Listed here are the outward shift of the neighbours and defect formation energy of 11 point defects in crystals that contain zirconium, each value calculated with MACE-MPA-0 in MACE 0.3.16.

| crystal | crystal structure | defect | mean outward shift of neighbours (Å) | defect formation energy (eV) |
|---|---|---|---|---|
| Zr3Se2S4 | – | Zr vacancy (site 2 of 2), sheet, cell of 26 atoms | 0.01 | 7.6 |
| ZrP2H2O6 | – | P vacancy, sheet, cell of 32 atoms | -0.45 | 7.4 |
| Zr4O | Pm-3m | O vacancy, cell of 39 atoms | 0.00 | 6.2 |
| ZrHf2TiO8 | Pm | O vacancy (site 2 of 8), cell of 23 atoms | 0.08 | 5.9 |
| ZrHfN2 | P4/mmm | Hf vacancy, +1% biaxial strain in the (001) plane, cell of 31 atoms | 0.07 | 2.3 |
| ZrGeO4 | I4_1/a | Ge-on-Zr antisite, cell of 24 atoms | -0.05 | 7.7 |
| Ba2ZrTaO6 | Fm-3m | Ba vacancy, cell of 39 atoms | 0.08 | 0.4 |
| ZrHf3O8 | Pmm2 | O vacancy (site 6 of 6), cell of 23 atoms | 0.09 | 5.9 |
| ZrHf2CN2 | P-3m1 | C vacancy, cell of 23 atoms | 0.07 | 2.1 |
| ZrHf2NbO8 | Amm2 | O vacancy (site 5 of 6), cell of 23 atoms | -0.03 | 6.0 |
| Zr2Hf3N5 | Immm | N vacancy (site 3 of 3), cell of 29 atoms | 0.03 | 2.9 |

No crystal here has a defect formation energy above that of the Ge-on-Zr antisite in ZrGeO4 (7.7 eV) or below that of the Ba vacancy in Ba2ZrTaO6 (0.4 eV). Where the outward shift of the neighbours is larger, the defect formation energy tends to be lower. One deviation concerns the O vacancy in ZrHf3O8 and the C vacancy in ZrHf2CN2: with 0.09 Å against 0.07 Å, the O vacancy in ZrHf3O8 has the larger outward shift of the neighbours, yet its defect formation energy, 5.9 eV, is higher than the 2.1 eV of the C vacancy in ZrHf2CN2. The same break occurs between the Zr vacancy in Zr3Se2S4 and the O vacancy in ZrHf2NbO8, too. In my data the Zr vacancy in Zr3Se2S4 has an outward shift of the neighbours of 0.01 Å and the O vacancy in ZrHf2NbO8 one of -0.03 Å, so the outward shift of the neighbours of the Zr vacancy in Zr3Se2S4 is larger. Even so, the defect formation energy of the Zr vacancy in Zr3Se2S4 comes out at 7.6 eV, which is higher than the 6.0 eV of the O vacancy in ZrHf2NbO8. For the crystals that contain nitrogen, 3 in all, the defect formation energy averages 2.4 eV, while the others average 5.9 eV.

For the neutral defects listed, the energies are relative to the pure elements, with which atoms are exchanged.